Below are 13 crystals of space group P4_2/mnm. Their density and mean nearest-neighbour distance come from calculations with PET-OMat-S in UPET 0.3.1. The mean atomic mass follows from the formula alone. It is not a result of the calculations.

\begin{tabular}{lrrr}
\hline
crystal & density (g/cm³) & mean nearest-neighbour distance (Å) & mean atomic mass (u) \\
\hline
KNiPS4 & 2.2 & 2.270 & 36.71 \\
Li2MnF6 & 3.1 & 1.889 & 20.31 \\
ZnS & 3.8 & 2.332 & 48.72 \\
Al3Ru & 4.3 & 2.454 & 45.50 \\
VO2 & 4.5 & 1.906 & 27.65 \\
CuF2 & 4.9 & 1.956 & 33.85 \\
MnO2 & 4.9 & 1.915 & 28.98 \\
GaN & 5.7 & 1.937 & 41.87 \\
GeO2 & 5.9 & 1.899 & 34.88 \\
Ga3Ru & 7.1 & 2.475 & 77.56 \\
In3Fe & 7.8 & 2.629 & 100.08 \\
In3Ru & 8.0 & 2.695 & 111.38 \\
Tl3Ru & 11.8 & 2.750 & 178.55 \\
\hline
\end{tabular}

In most cases, a higher density goes with a higher mean atomic mass. There may be exceptions. VO2 and KNiPS4 go against this trend. The density of VO2 is higher (4.5 g/cm³ against 2.2 g/cm³). But its mean atomic mass is lower (27.65 u against 36.71 u). KNiPS4 is less dense than VO2 even with heavier atoms. Its volume per atom is larger. It is 28.053 Å³ for KNiPS4 and 10.301 Å³ for VO2. One more exception is GeO2 compared with ZnS. Its density is higher, 5.9 g/cm³ against 3.8 g/cm³. Its mean atomic mass is lower, 34.88 u against 48.72 u. ZnS has heavier atoms than GeO2, but it is less dense. The reason is that its atoms take up more room. The volume per atom is 21.249 Å³ for ZnS and 9.759 Å³ for GeO2.